Table of crystals of two elements with their densities

I calculated the densities for 14 crystals of two elements with revPBE, using the unnamed code, and put the results in the table below. The values for mean atomic mass follow from the formula alone and weren't calculated.

```
crystal     structure  mean atomic mass (u)  density (g/cm³)
InSb        rock salt                118.29              6.6
HgS       zinc blende                116.33              7.0
OsSi        CsCl type                109.16             13.9
NbPd2            Immm                101.92             10.5
WC          rock salt                 97.93             15.4
TaN         rock salt                 97.48             14.9
InP         rock salt                 72.90              5.6
SrO         rock salt                 51.81              4.8
NiSi2        fluorite                 38.29              4.7
K2S      antifluorite                 36.75              1.7
CaO         rock salt                 28.04              3.2
BP        zinc blende                 20.89              2.9
SiC            P6_3mc                 20.05              3.1
BN        zinc blende                 12.41              3.4
```

There is a general tendency for the density to be higher where the mean atomic mass is higher, with some exceptions. InSb and WC go against it. The mean atomic mass of InSb is higher than that of WC (118.29 u and 97.93 u), but the density of InSb is lower: 6.6 g/cm³ compared with 15.4 g/cm³. More room per atom is what makes InSb less dense than WC: 29.93 Å³ versus 10.59 Å³. That outweighs the heavier atoms of InSb, since density is just mean atomic mass over volume per atom. The density ranges from 1.7 g/cm³ for K2S up to 15.4 g/cm³ for WC.